Below are 7 films with (100) faces. The columns give their band gap, surface energy and mean nearest-neighbour distance. These values come from PBEsol calculations in GPAW 26.7.0.

| crystal | crystal structure | film | band gap (eV) | surface energy (J/m²) | mean nearest-neighbour distance (Å) |
|---|---|---|---|---|---|
| CdHgS2(100) | Pmn2_1 | 8.3 Å | 1.378 | 0.30 | 2.475 |
| LiAgSe(100) | P2_1 | 12.3 Å | 1.290 | 0.42 | 2.537 |
| ZnCd2S3(100) | C2 | 6.0 Å | 1.925 | 0.49 | 2.337 |
| Si2GeC(100) | Pmn2_1 | 8.1 Å | 0.217 | 0.83 | 1.999 |
| Ni2Cu5(100) | C2/m | 8.2 Å | 0.000 | 2.06 | 2.444 |
| ZrTiSi2(100) | Pmn2_1 | 5.5 Å | 0.000 | 2.07 | 2.487 |
| Hf3Si2(100) | P4/mbm | 3.5 Å | 0.000 | 2.63 | 2.627 |

Consider the 3 crystals that contain silicon. On average their band gap is 0.072 eV. The other crystals average 1.148 eV. The surface energy mostly falls as the band gap grows. A few crystals may break this pattern. Compare ZnCd2S3(100) with CdHgS2(100). The band gap is larger for ZnCd2S3(100), at 1.925 eV against 1.378 eV. The surface energy of ZnCd2S3(100), 0.49 J/m², is nevertheless higher than that of CdHgS2(100), 0.30 J/m².